The table gives calculated values of the shear modulus and lattice parameter a for 14 crystals of space group P2/m that contain nitrogen. The calculations were done in UPET with PET-OMAD-S.

| crystal | shear modulus (GPa) | a (Å) |
|---|---|---|
| BaSrBrN | 21 | 6.930 |
| TiMo2N3 | 75 | 5.122 |
| YAlGa2N4 | 99 | 5.261 |
| Y6ScAlN8 | 110 | 5.812 |
| YScAl2N4 | 117 | 5.326 |
| YAl2InN4 | 122 | 5.330 |
| Sc2AlGaN4 | 125 | 5.222 |
| Sc4Ga3InN8 | 128 | 5.464 |
| Sc4AlGa2InN8 | 130 | 5.444 |
| YScAlN3 | 131 | 5.541 |
| Sc5InN6 | 136 | 5.506 |
| Sc4Al2GaInN8 | 140 | 5.384 |
| Sc4Al3InN8 | 150 | 5.364 |
| ScAl2GaN4 | 154 | 5.121 |

Looking at the lattice parameter a, the two ends of the range are BaSrBrN with 6.930 Å and ScAl2GaN4 with 5.121 Å. Comparing the shear modulus with the lattice parameter a does not show a clear pattern in this table.